# Values of distance to the site's neighbours and change in volume per atom across point defects in crystals that contain oxygen

Calculations with PBEsol in the unnamed code give the distance to the site's neighbours and change in volume per atom of 9 point defects in crystals that contain oxygen, collected in the table.

| crystal | crystal structure | defect | mean distance to neighbours (Å) | change in volume (%) |
|---|---|---|---|---|
| LaCO | C2/m | Y-doped, cell of 24 atoms | 2.30 | −2.32 |
| WO3 | P4/ncc | Ag-doped, cell of 32 atoms | 1.99 | −0.51 |
| Zn2CdO3 | Imm2 | Cu-doped, cell of 30 atoms | 1.96 | −0.34 |
| BiSeO | I4/mmm | As-doped, cell of 30 atoms | 2.34 | 0.09 |
| RuWO5 | Amm2 | 5% N, +0.75% biaxial strain in the (100) plane | 1.83 | 0.22 |
| WMoO6 | P4cc | N-doped, cell of 32 atoms | 1.80 | 0.52 |
| Mg2Pd3O8 | P6_3mc | Ir-doped, cell of 26 atoms | 2.00 | 0.70 |
| HfNb3O6 | R-3 | Y-doped, cell of 40 atoms | 2.21 | 1.10 |
| TiO2 | P6_222 | Yb-doped, cell of 27 atoms | 2.06 | 4.22 |

The change in volume per atom spans from −2.32 % for Y-doped LaCO to 4.22 % for Yb-doped TiO2. The change in volume per atom varies without a discernible dependence on the distance to the site's neighbours.